For 8 crystals of three elements, the density and mean nearest-neighbour distance were calculated with PET-MAD-S 1.6 using UPET, and the results are collected in the table below. The column for mean atomic mass follows from each formula alone and is independent of the calculations.

| crystal | structure | mean atomic mass (u) | density (g/cm³) | mean nearest-neighbour distance (Å) |
|---|---|---|---|---|
| WMoSb2 | P-6m2 | 131 | 11.0 | 2.73 |
| BaTiTe3 | P6_3/mmc | 114 | 5.9 | 2.98 |
| Cu2AgRh | Heusler | 84 | 10.4 | 2.60 |
| LiY6In | P-6m2 | 82 | 4.7 | 3.39 |
| In4P3N | R3m | 71 | 5.1 | 2.40 |
| HfMo2N3 | P-6m2 | 69 | 10.7 | 2.21 |
| HfMo2N3 | Cm | 69 | 10.6 | 2.17 |
| Ta3NbO10 | Pm | 57 | 6.8 | 1.89 |

The mean nearest-neighbour distance ranges from 1.89 Å for Ta3NbO10 up to 3.39 Å for LiY6In. As a rule, though not without exceptions, the crystals with a higher mean atomic mass are also those with a larger mean nearest-neighbour distance. An exception is WMoSb2 compared with LiY6In: although the mean atomic mass of WMoSb2 is higher (131 u against 82 u), its mean nearest-neighbour distance is smaller (2.73 Å against 3.39 Å).